## Calculated band gaps of crystals of space group R-3c

For 6 crystals of space group R-3c, band gaps were calculated with PBE+U in VASP and are tabulated below. The geometries come from an earlier PBE relaxation. The mean atomic mass is taken from the formula rather than computed.

<table>
<tr><th>crystal</th><th>mean atomic mass (u)</th><th>band gap (eV)</th></tr>
<tr><td>Al2O3</td><td>20.4</td><td>5.85</td></tr>
<tr><td>YAlO3</td><td>32.8</td><td>5.05</td></tr>
<tr><td>FeF3</td><td>28.2</td><td>4.11</td></tr>
<tr><td>ScAlO3</td><td>24.0</td><td>3.94</td></tr>
<tr><td>Ga2O3</td><td>37.5</td><td>2.39</td></tr>
<tr><td>In2O3</td><td>55.5</td><td>0.96</td></tr>
</table>

Of all entries, Al2O3 has the largest band gap, at 5.85 eV, and In2O3 the smallest, at 0.96 eV. Crystals whose mean atomic mass is higher tend to have a smaller band gap. An exception: YAlO3 has the higher mean atomic mass (32.8 u against 24.0 u for ScAlO3) but a larger band gap (5.05 eV against 3.94 eV). Crystals that contain aluminium (3 in all) average 4.95 eV in band gap, against 2.49 eV for the remaining ones.